# Crystals of space group P6/mmm that contain platinum, densities

This table holds calculated densities for 10 crystals of space group P6/mmm that contain platinum. The method was PBEsol, and the program was VASP. Unlike the other columns, mean atomic mass is taken from the formula, not calculated.

| crystal | density (g/cm³) | mean atomic mass (u) |
|---|---|---|
| Ce2Pt3Ru3B4 | 12.5 | 101 |
| AgPt3B | 16.3 | 141 |
| LiPt3B | 14.2 | 121 |
| LiPt5 | 15.8 | 164 |
| Li2Pt | 8.8 | 70 |
| LaGa2Pt3 | 13.3 | 144 |
| Sr2PtGe3 | 5.1 | 98 |
| CaAg3Pt2 | 11.0 | 126 |
| NaLaPt10 | 16.3 | 176 |
| LaZn3Pt2 | 11.3 | 121 |

Mean atomic mass and density tend to rise together in this table. An exception is CaAg3Pt2. Its mean atomic mass, 126 u, is higher than that of Ce2Pt3Ru3B4, 101 u, but its density, 11.0 g/cm³, is lower than the 12.5 g/cm³ of Ce2Pt3Ru3B4. Although the atoms of CaAg3Pt2 are heavier than those of Ce2Pt3Ru3B4, CaAg3Pt2 is less dense. The reason is the volume per atom, 18.922 Å³ for CaAg3Pt2 against 13.445 Å³ for Ce2Pt3Ru3B4.